Change in volume per atom and maximum gap near the Fermi level of point defects in crystals that contain sodium

This table reports the change in volume per atom and maximum gap near the Fermi level of 9 point defects in crystals that contain sodium, calculated with PBE using Quantum ESPRESSO.

| crystal | crystal structure | defect | change in volume (%) | max. gap near the Fermi level (eV) |
|---|---|---|---|---|
| Na2CaOF2 | P4/mmm | Ag-doped, cell of 24 atoms | -0.13 | 2.23 |
| NaYZnN2 | I4mm | Au-doped, cell of 25 atoms | 0.11 | 0.77 |
| NaBiF4 | R-3m | Se-doped, cell of 24 atoms | 7.22 | 3.13 |
| Na4BrCl3 | Immm | 25% Mg, −0.75% biaxial strain in the (100) plane | 3.87 | 3.38 |
| NaLi4Ag3S4 | P-43m | 12.5% Pb | 7.53 | 0.95 |
| KNaLi2Se2 | P4mm | 25% P, +1% biaxial strain in the (001) plane | -0.04 | 1.51 |
| NaBr | rock salt | Te-doped, cell of 32 atoms | 2.02 | 2.87 |
| NaLiTa2O6 | R3 | Mg-doped, cell of 40 atoms | -1.41 | 3.30 |
| Na5MnO4 | Pmn2_1 | 6.25% N | 0.50 | 0.48 |

At the upper end of the range of maximum gap near the Fermi level lies Na4BrCl3 with 25% Mg with 3.38 eV, and at the lower end Na5MnO4 with 6.25% N with 0.48 eV. Comparing the change in volume per atom with the maximum gap near the Fermi level across the table reveals no systematic trend.